Below are 13 crystals of space group Cm that contain sulfur. For each, the band gap and Debye temperature were calculated. The calculations used r2SCAN in the unnamed code.

```
crystal        band gap (eV)  elastic Debye temperature (K)
Zn2HgSeS2              1.175                            249
Cu2HgSnTeSeS2          0.000                            217
Hg2SeS                 0.000                            147
CdAg2PbTeS3            0.000                            164
Hg4Se3S                0.000                            144
ZnGaCuS3               0.953                            366
Cu2HgSiTeSeS2          0.499                            242
CdCu2PbTeS3            0.000                            210
Cu2HgGeTeSeS2          0.171                            234
Cd3HgTe2SeS            0.541                            163
Mg2HgSeS2              2.014                            232
Sn4TeSe2S5             0.330                            252
Hg4SeS3                0.000                            152
```

Consider Cu2HgSiTeSeS2 0.499 eV, Cu2HgGeTeSeS2 0.171 eV, Cu2HgSnTeSeS2 0.000 eV. Only one element changes, moving down a group. Each step lowers the band gap. Crystals with a larger band gap mostly have a higher Debye temperature as well. Mg2HgSeS2 and Sn4TeSe2S5 break the tendency. With 2.014 eV, the band gap of Mg2HgSeS2 is larger than the 0.330 eV of Sn4TeSe2S5. Its Debye temperature, 232 K, is lower than the 252 K of Sn4TeSe2S5.

Whether all of these crystals can be made is not shown by such calculations. Some have never been more than hypothetical.